For 10 crystals that contain zinc we compute the mean nearest-neighbour distance and shear modulus with LDA, using VASP 6.6.1, and collect the results in the table below. The mean atomic mass does not come from the calculations. It follows directly from the formula.

```
crystal	mean nearest-neighbour distance (Å)	shear modulus (GPa)	mean atomic mass (u)
ZnO (wurtzite)	1.9494	42.14	41
Mg2ZnO3 (P-3m1)	2.0826	106.67	27
ZnNi2Ge (Heusler)	2.4582	43.73	64
Zn4Te3Se (P-43m)	2.5078	26.61	90
Zn2SeS (P4/mmm)	2.5505	46.79	60
Zn3Hg2Te4Se (Imm2)	2.6174	20.16	119
ZnCdTe2 (R3m)	2.6491	19.20	108
ZnCdTe2 (P-4m2)	2.6560	19.16	108
Li3Zn (Fm-3m)	2.6811	10.45	22
Na2Zn3Te4 (P-43m)	2.7325	7.50	84
```

- On the whole, the mean nearest-neighbour distance falls as the shear modulus rises, although the trend admits exceptions.
- One exception concerns Zn2SeS and ZnO: Zn2SeS has the higher shear modulus, 46.79 GPa compared with 42.14 GPa, but its mean nearest-neighbour distance, 2.5505 Å, is larger than the 1.9494 Å of ZnO.
- For the 5 crystals that contain tellurium, the shear modulus averages 18.53 GPa. The remaining crystals average 49.96 GPa.
- The shear modulus spans a range from 7.50 GPa for Na2Zn3Te4 to 106.67 GPa for Mg2ZnO3.